Calculated surface energy and work function of films with (100) faces

This table gives calculated surface energy and work function for 8 films with (100) faces. The calculations used r2SCAN and were run in VASP.

| crystal | crystal structure | film | surface energy (J/m²) | work function (eV) |
|---|---|---|---|---|
| PtSi(100) | Pnma | 11.2 Å | 1.6 | 5.043 |
| Ag2PdO2(100) | Immm | 10.7 Å | 1.4 | 4.861 |
| OsSb2(100) | Pnnm | 11.9 Å | 2.0 | 4.640 |
| YPd2Ge2(100) | I4/mmm | 6.3 Å | 1.4 | 4.261 |
| BaPt4Si4(100) | I4/m | 8.4 Å | 1.3 | 4.160 |
| HfTiMo2Si4(100) | C2/m | 18.8 Å | 2.2 | 3.897 |
| ThRhSi3(100) | I4mm | 8.5 Å | 1.3 | 3.860 |
| Nb8Au(100) | I4/mmm | 19.3 Å | 2.9 | 3.804 |

In this set, the surface energy and the work function seem to vary independently of each other.